For 19 crystals of space group R3m, we calculated elastic constant C13, mean nearest-neighbour distance, elastic constant C44 and density with MACE-MPA-0 in MACE. The results are in the table.

```
crystal,C13 (GPa),mean nearest-neighbour distance (Å),C44 (GPa),density (g/cm³)
In2CS,3.0,2.28,7,5.3
RbYb2TlSe2S2,22.5,2.88,8,6.4
LaInTeO,24.8,2.67,14,6.1
Ga2In2Sb3As,26.4,2.68,18,5.4
ZnS,38.1,2.36,26,4.0
GaIn4P5,41.7,2.53,26,4.4
Al4Sb2AsN,52.6,2.32,25,4.0
ZrTiSnPbO6,54.5,2.04,7,6.6
CdAl2O4,54.9,1.92,21,4.9
ZnSiN2,75.3,1.79,68,4.6
Cu3AgPd2Sn2,76.4,2.67,11,9.7
ScInCdO4,80.6,2.14,25,5.6
B5As2P2N,105.9,1.88,71,4.0
Ti3Co7Mo3,127.3,2.47,55,8.4
Co2Ni2PtSi10,134.4,2.33,42,5.7
TiNbCo8W2,148.4,2.46,87,11.0
ZrMoCN,161.8,2.22,116,7.8
Ti4VCN4,163.7,2.10,181,5.4
HfTa2NbC4,221.8,2.25,233,12.3
```

The highest elastic constant C13 is found for HfTa2NbC4 (221.8 GPa), the lowest elastic constant C13 for In2CS (3.0 GPa). In most cases, the crystal with the higher elastic constant C13 also has the higher elastic constant C44. Not all crystals follow this. Cu3AgPd2Sn2 has a higher elastic constant C13 than ZnS, 76.4 GPa against 38.1 GPa. Its elastic constant C44, 11 GPa, is still lower than the 26 GPa of ZnS. For the 3 crystals that contain sulfur, the elastic constant C13 averages 21.2 GPa. The remaining crystals average 96.9 GPa.